# Table of maximum shift of a host atom, maximum gap near the Fermi level and defect formation energy: copper interstitials in crystals that contain sulfur

This page collects calculated values of maximum shift of a host atom, maximum gap near the Fermi level and defect formation energy for 6 copper interstitials in crystals that contain sulfur. All calculations were carried out in VASP with PBE.

| crystal | crystal structure | defect | max. shift of a host atom (Å) | max. gap near the Fermi level (eV) | defect formation energy (eV) |
|---|---|---|---|---|---|
| MgZn3S4 | P3m1 | Cu interstitial, cell of 33 atoms | 0.135 | 2.0 | 2.78 |
| ZnS | zinc blende | Cu interstitial, cell of 33 atoms | 0.092 | 1.7 | 2.92 |
| Zn3Se2S | P3m1 | Cu interstitial, cell of 25 atoms | 0.189 | 0.9 | 2.47 |
| MgMnS2 | Cm | Cu interstitial, cell of 33 atoms | 1.139 | 0.8 | 1.29 |
| MgZn2HgS4 | P3m1 | Cu interstitial, cell of 33 atoms | 0.144 | 0.4 | 1.56 |
| Ag4SeS | Amm2 | Cu interstitial, cell of 25 atoms | 1.135 | 0.2 | 0.92 |

Taken as a whole, the entries with a larger maximum shift of a host atom show a lower defect formation energy in most cases. The Cu interstitial in Zn3Se2S and the Cu interstitial in MgZn2HgS4 run counter to this tendency. The Cu interstitial in Zn3Se2S has the larger maximum shift of a host atom of the two, 0.189 Å against 0.144 Å, but a higher defect formation energy, 2.47 eV against 1.56 eV. Only neutral defects are treated, and the energies assume that atoms are exchanged with the pure elements.